Calculated volume per atom, elastic constant C11 and bulk modulus of crystals of space group R3m

The table below lists the volume per atom, elastic constant C11 and bulk modulus of 12 crystals of space group R3m, all calculated with GFN1-xTB in tblite 0.8.0.

```
crystal,volume per atom (Å³),C11 (GPa),bulk modulus (GPa)
Al5AsP4,21.472,125.12,69
Al4GaP5,21.621,127.16,69
Al4SbAsP2,22.184,108.30,69
AlGa3SbP3,23.413,114.22,68
In4P3N,24.356,102.28,65
Si2Ge2Sn,24.672,105.51,68
In5P4N,24.808,103.53,66
AlGa3TlAs5,25.415,83.13,50
Si5Sn3,25.771,98.36,66
GaIn4AsP4,25.806,100.14,66
In7As5P2,27.599,82.17,57
Si3Sn5,29.016,91.92,62
```

Of the crystals listed, Al4GaP5 has the highest elastic constant C11, 127.16 GPa, and In7As5P2 the lowest, 82.17 GPa. Crystals with a higher elastic constant C11 tend to have a higher bulk modulus as well, although the trend is not without exceptions. The trend does not hold for In4P3N and Si5Sn3. With 102.28 GPa, In4P3N has the higher elastic constant C11 (against 98.36 GPa for Si5Sn3), but its bulk modulus is lower: 65 GPa against 66 GPa. If we separate the 5 crystals that contain aluminium from the others, their mean elastic constant C11 is 111.59 GPa against 97.70 GPa.